Calculated values of band gap and volume per atom for crystals of space group P-4m2

Calculations with rev-vdW-DF2 in VASP were carried out for 9 crystals of space group P-4m2. The resulting band gap and volume per atom are summarized in the table.

```
crystal      band gap (eV)  volume per atom (Å³)
Hg6SeS5               0.00                 27.00
ZnHgSe2               0.00                 26.38
FeCoTe2               0.00                 21.33
CrTl2Ni3Se4           0.00                 20.49
MnFeSe2               0.00                 18.10
B2SbAs                0.82                 16.02
SiGeO4                2.83                 11.23
ZrGeO4                0.96                 10.78
ScNbO4                1.74                 10.75
```

Values of the volume per atom range from 10.75 Å³ for ScNbO4 to 27.00 Å³ for Hg6SeS5. Across the table, a larger band gap mostly coincides with a smaller volume per atom.

The tendency does not hold for SiGeO4 and ZrGeO4. With a band gap of 2.83 eV, SiGeO4 exceeds ZrGeO4 (0.96 eV), but its volume per atom, 11.23 Å³, is larger than that of ZrGeO4, 10.78 Å³. A mean volume per atom of 10.92 Å³ is obtained for the 3 crystals that contain oxygen, and one of 21.55 Å³ for the rest.